# Table of calculated maximum atomic spin moment, degree of spin polarisation near the Fermi level and density of states near the Fermi level: crystals of four elements

For 6 crystals of four elements, the maximum atomic spin moment, degree of spin polarisation near the Fermi level and density of states near the Fermi level were calculated with RPBE using the unnamed plane-wave code, and the results are given in the table. Unlike the other quantities, the mean atomic mass was not calculated but derived from the formula.

```
crystal              max. spin moment of an atom (μB)  degree of spin polarisation (%)  DOS within 0.2 eV of the Fermi level (states/eV per atom)  mean atomic mass (u)
Li2Co3Ni3C2 (P-4m2)                             0.525                             50.5                                                        0.7                    39
KTi2TaO6 (P4mm)                                 1.048                             64.7                                                        0.2                    41
Ba2FeMoO6 (Fm-3m)                               3.585                            100.0                                                        0.2                    52
Ba2CoMoO6 (Fm-3m)                               2.561                            100.0                                                        0.5                    53
Zr3Co3SiGe2 (P-6)                               0.498                             13.1                                                        0.7                    69
Hf3Co3SiGe2 (P-6)                               0.471                             12.4                                                        0.6                    98
```

The largest maximum atomic spin moment in the table is found for Ba2FeMoO6 (3.585 μB), and the smallest maximum atomic spin moment for Hf3Co3SiGe2 (0.471 μB). In most cases, the degree of spin polarisation near the Fermi level is higher where the maximum atomic spin moment is larger. When the table is divided into the 3 crystals that contain oxygen and the others, mean maximum atomic spin moments of 2.398 μB and 0.498 μB are found, respectively.